# Crystals of space group Ima2 that contain arsenic and their density, band gap and volume per atom

For 9 crystals of space group Ima2 that contain arsenic, the density, band gap and volume per atom were calculated with PBE. The program used was VASP. The table below shows the results.

| crystal | density (g/cm³) | band gap (eV) | volume per atom (Å³) |
|---|---|---|---|
| Ba2ZnBiAs | 5.9 | 0.4 | 34.869 |
| Ga2SbAs | 5.2 | 0.0 | 26.854 |
| GaIn3AsP3 | 4.7 | 0.3 | 25.699 |
| GaAlAs2 | 4.3 | 0.8 | 23.644 |
| Al2GaInAsP3 | 3.7 | 1.2 | 22.800 |
| CsNaGeAs2 | 3.5 | 0.8 | 35.747 |
| KNaGeAs2 | 3.2 | 0.7 | 29.256 |
| KNaSiAs2 | 2.9 | 0.9 | 27.915 |
| K2NaAlAsP | 2.4 | 1.2 | 26.929 |

Knowing the volume per atom of a crystal in this table does not tell us much about its band gap.